**Calculated distance to the site's neighbours and maximum gap near the Fermi level of point defects in crystals that contain molybdenum**

Below are 7 point defects in crystals that contain molybdenum with their distance to the site's neighbours and maximum gap near the Fermi level. All values were calculated with r2SCAN using the unnamed plane-wave code.

| crystal | crystal structure | defect | mean distance to neighbours (Å) | max. gap near the Fermi level (eV) |
|---|---|---|---|---|
| Mo3Te4 | R-3 | I-doped, cell of 28 atoms | 2.79 | 0.918 |
| BaMoO4 | I4_1/a | 25% Sr | 2.67 | 4.411 |
| Ba3MoO6 | C2/m | Lu-doped, cell of 40 atoms | 2.24 | 2.084 |
| CaMoO4 | I4_1/a | S-doped, cell of 24 atoms | 2.17 | 2.550 |
| NiMoO4 | P2/c | Ga-doped, cell of 24 atoms | 1.99 | 1.228 |
| WMoO6 | P4mm | N-doped, cell of 32 atoms | 1.79 | 0.231 |
| Na2MoO4 | spinel | W-doped, cell of 28 atoms | 1.78 | 4.871 |

At 2.79 Å, the distance to the site's neighbours of I-doped Mo3Te4 is the largest distance to the site's neighbours here. The smallest distance to the site's neighbours is that of W-doped Na2MoO4, at 1.78 Å. Sorting by distance to the site's neighbours doesn't bring the maximum gap near the Fermi level into any clear order here. The distance to the site's neighbours hardly tells N-doped WMoO6 and W-doped Na2MoO4 apart (1.79 Å against 1.78 Å). The maximum gap near the Fermi level does, with 0.231 eV against 4.871 eV.